# Films that contain niobium: surface energy, work function and net spin moment per atom

Here we look at 10 films that contain niobium. The table shows their surface energy, work function and net spin moment per atom. We calculated these values with PBEsol, using the unnamed plane-wave code.

\begin{tabular}{lrrrrr}
\hline
crystal & crystal structure & film & surface energy (J/m²) & work function (eV) & net moment per atom (μB) \\
\hline
NbVC2(11-20) & P-6m2 & 5.9 Å & 2.7 & 3.723 & 0.06 \\
Sr2NbRuO6(100) & I4/m & 11.1 Å & 1.4 & 4.024 & 0.10 \\
NbVSe4(001) & P2\_1/c & 11.5 Å & 0.7 & 5.016 & 0.13 \\
TiNbO4(100) & I-4m2 & 5.9 Å & 0.8 & 3.531 & 0.01 \\
Nb2Cu3O8(001) & P-1 & 17.3 Å & 0.9 & 6.929 & 0.22 \\
Nb2VWO8(010) & Cmm2 & 3.4 Å & 1.1 & 4.963 & 0.16 \\
NbNiO4(010) & P2/c & 10.9 Å & 1.3 & 7.364 & 0.17 \\
NbMnSi2(001) & P2\_1 & 14.3 Å & 2.0 & 3.603 & 0.05 \\
NbNiGe2(100) & P4/nmm & 11.0 Å & 2.1 & 4.556 & 0.00 \\
NbVO4(010) & P2\_1/c & 7.1 Å & 1.1 & 5.219 & 0.27 \\
\hline
\end{tabular}

Which crystal has the largest net spin moment per atom? The answer is NbVO4(010), with 0.27 μB. The smallest net spin moment per atom is found for NbNiGe2(100), with 0.00 μB. There is a tendency in the table. Crystals with a larger net spin moment per atom generally show a larger work function. It holds for most crystals, but not necessarily for all. Be careful with this trend. For NbVC2(11-20), the net spin moment per atom is 0.06 μB and the work function is 3.723 eV. For NbNiGe2(100), the net spin moment per atom is 0.00 μB and the work function is 4.556 eV. Here the larger net spin moment per atom comes with a work function that is smaller.